This table collects calculated lattice thermal conductivity at 300 K, longitudinal speed of sound and density for 10 crystals that contain lithium. The method throughout is PBEsol, and the program is GPAW.

| crystal | lattice thermal conductivity at 300 K (W/(m K)) | longitudinal speed of sound (km/s) | density (g/cm³) |
|---|---|---|---|
| BaLiBi (P-6m2) | 2.90 | 3.04 | 5.99 |
| Li4SeS (R-3m) | 8.04 | 5.79 | 2.32 |
| LiBePS4 (I-4) | 6.39 | 5.37 | 2.21 |
| LiScS2 (R-3m) | 5.88 | 6.43 | 2.78 |
| Li2Se (antifluorite) | 11.32 | 4.95 | 2.89 |
| RbLiSe (P4/nmm) | 2.00 | 3.43 | 3.67 |
| LiZnP (half-Heusler) | 10.43 | 6.24 | 3.73 |
| Li2S (antifluorite) | 13.78 | 7.23 | 1.65 |
| NaLi2As (Heusler) | 4.60 | 5.04 | 2.83 |
| Li6BiSb (Pmmn) | 1.65 | 3.90 | 4.32 |

The longitudinal speed of sound and the density tend to run in opposite directions here. Where the longitudinal speed of sound is higher, the density is mostly lower. Compare LiZnP with NaLi2As: the longitudinal speed of sound of LiZnP is higher (6.24 km/s against 5.04 km/s), while its density is higher (3.73 g/cm³ against 2.83 g/cm³). This runs against the tendency. Averaged over the 4 crystals that contain sulfur, the longitudinal speed of sound is 6.21 km/s, compared with 4.43 km/s for the rest. Of the crystals listed, Li2S has the highest longitudinal speed of sound, at 7.23 km/s, and BaLiBi has the lowest longitudinal speed of sound, at 3.04 km/s.